## Gold-doped crystals: distance to the site's neighbours and substitution energy

This data set lists the distance to the site's neighbours and substitution energy of 13 gold-doped crystals, all calculated with SevenNet-l3i5 in SevenNet 0.13.0.

```
crystal	crystal structure	defect	mean distance to neighbours (Å)	substitution energy (eV)
Mg2CdSeS2	Cmc2_1	Au-doped, cell of 36 atoms	2.6570	3.34
ZnCdSe2	R3m	Au-doped, cell of 28 atoms	2.5975	1.76
ZnCu2SiSe4	I-4	Au-doped, cell of 32 atoms	2.5817	1.61
SnPb2Se3	P-3m1	Au-doped, cell of 24 atoms	2.9359	1.42
Nb3Pt	Pm-3n	Au-doped, cell of 32 atoms	2.9454	1.24
Co	fcc	Au-doped, cell of 27 atoms	2.5882	1.03
PtIr7	C2/m	Au-doped, cell of 32 atoms	2.7924	0.92
PdSe2	Pa-3	Au-doped, cell of 24 atoms	2.7699	0.90
Al3Pd2	P-3m1	Au-doped, cell of 30 atoms	2.7765	0.86
Co2NiS4	spinel	Au-doped, cell of 28 atoms	2.3654	0.79
AlNi	R-3m	Au-doped, +1.6% biaxial strain in the (0001) plane, cell of 32 atoms	2.7197	0.48
Ni2Pd	I4/mmm	Au-doped, cell of 27 atoms	2.7096	0.21
Li	R-3m	Au-doped, cell of 48 atoms	2.8971	-1.54
```

There is no clear connection between the substitution energy and the distance to the site's neighbours among these crystals. The defects are neutral, and their energies are for atoms exchanged with the pure elements.